The table below gives the distance to the site's neighbours and maximum gap near the Fermi level of 18 point defects in crystals that contain silicon, all calculated with PBE in the unnamed plane-wave code.

\begin{tabular}{lrrrr}
\hline
crystal & crystal structure & defect & mean distance to neighbours (Å) & max. gap near the Fermi level (eV) \\
\hline
RuSi & P2\_13 & 3.12\% Fe & 2.6682 & 0.2 \\
Ge2SiN4 & Pm & 25\% Sb & 2.0771 & 1.5 \\
Si7Sn & Pmm2 & As-doped, cell of 32 atoms & 2.4592 & 0.2 \\
SiGe3O8 & P2/m & Al-doped, cell of 48 atoms & 1.9140 & 1.9 \\
SiGeO4 & P2\_1/c & 16.7\% Sb & 2.0414 & 1.6 \\
Si5Ge3 & P-43m & As-doped, cell of 64 atoms & 2.4555 & 0.6 \\
SiP & – & As-doped, sheet, cell of 36 atoms & 2.3885 & 1.8 \\
MgZnSi2N4 & P2\_1 & S-doped, cell of 32 atoms & 2.2200 & 2.9 \\
Si3Se2O4 & C2 & B-doped, cell of 27 atoms & 1.4166 & 2.4 \\
SiC & R-3m & 3.85\% Ga & 2.0396 & 0.3 \\
Si3GeO8 & P2/m & N-doped, cell of 48 atoms & 1.8265 & 2.5 \\
Si7Ge & P-43m & 25\% Ga & 2.4032 & 0.4 \\
SiO2 & P1 & N-doped, cell of 24 atoms & 1.7033 & 4.0 \\
ZrHfSiGeO8 & I-4 & Nb-doped, cell of 48 atoms & 2.1902 & 2.6 \\
Si7Ge4Sn & Cm & As-doped, cell of 24 atoms & 2.5407 & 0.2 \\
Mg2SiSnO6 & R3 & Al-doped, cell of 40 atoms & 1.9460 & 3.4 \\
Si3Ge3N8 & Cc & C-doped, cell of 28 atoms & 1.8817 & 2.2 \\
Si2Ge & Cm & 3.12\% P & 2.3929 & 0.4 \\
\hline
\end{tabular}

- The distance to the site's neighbours ranges from 1.4166 Å for B-doped Si3Se2O4 to 2.6682 Å for RuSi with 3.12% Fe.
- There is a tendency for the distance to the site's neighbours to be smaller in crystals whose maximum gap near the Fermi level is larger.
- Compare As-doped SiP with SiC with 3.85% Ga: maximum gap near the Fermi level 1.8 eV against 0.3 eV, distance to the site's neighbours 2.3885 Å against 2.0396 Å. The maximum gap near the Fermi level of As-doped SiP is larger, and still its distance to the site's neighbours is larger.
- S-doped MgZnSi2N4 is another exception. Its maximum gap near the Fermi level is larger than that of Al-doped SiGe3O8 (2.9 eV against 1.9 eV), yet its distance to the site's neighbours is larger (2.2200 Å against 1.9140 Å).
- Averaged over the 7 crystals that contain oxygen, the distance to the site's neighbours is 1.8626 Å, against 2.3206 Å for the rest.